A table of mean nearest-neighbour distance, work function and surface energy for films that contain palladium

Using PBEsol in Quantum ESPRESSO, we calculated the mean nearest-neighbour distance, work function and surface energy of 11 films that contain palladium, and the results are listed below.

\begin{tabular}{lrrrrr}
\hline
crystal & crystal structure & film & mean nearest-neighbour distance (Å) & work function (eV) & surface energy (J/m²) \\
\hline
NbPd3(100) & I4/mmm & 5.8 Å & 2.6819 & 4.67 & 2.466 \\
Ti2Pd(100) & I4/mmm & 6.2 Å & 2.6269 & 3.72 & 2.265 \\
PdSi(001) & Pnma & 6.1 Å & 2.4093 & 4.59 & 1.797 \\
PdPtSiGe(100) & Pmn2\_1 & 5.4 Å & 2.4045 & 4.70 & 1.506 \\
NiPdGe2(010) & P2\_1/m & 5.2 Å & 2.3392 & 4.51 & 1.434 \\
CaPd2Si2(100) & I4/mmm & 8.3 Å & 2.5167 & 4.20 & 1.343 \\
PdGe(010) & Pnma & 3.6 Å & 2.5011 & 4.82 & 1.151 \\
PdF4(100) & I4\_1md & 9.9 Å & 1.8968 & 8.72 & 0.650 \\
PdS(11-20) & NiAs type & 9.0 Å & 2.4160 & 5.17 & 0.644 \\
PdSeS(010) & P2\_1/c & 8.5 Å & 2.2623 & 4.80 & 0.619 \\
PdTe(10-10) & NiAs type & 10.8 Å & 2.7441 & 4.80 & 0.589 \\
\hline
\end{tabular}

- For surface energy, the extremes are NbPd3(100) (2.466 J/m²), with the highest value, and PdTe(10-10) (0.589 J/m²), with the lowest value.
- A higher surface energy mostly comes with a smaller work function in this table, though not in every case.
- Exceptions exist. For NbPd3(100), the surface energy is 2.466 J/m² and the work function 4.67 eV, for CaPd2Si2(100) they are 1.343 J/m² and 4.20 eV, so the surface energy of NbPd3(100) is higher while its work function is larger.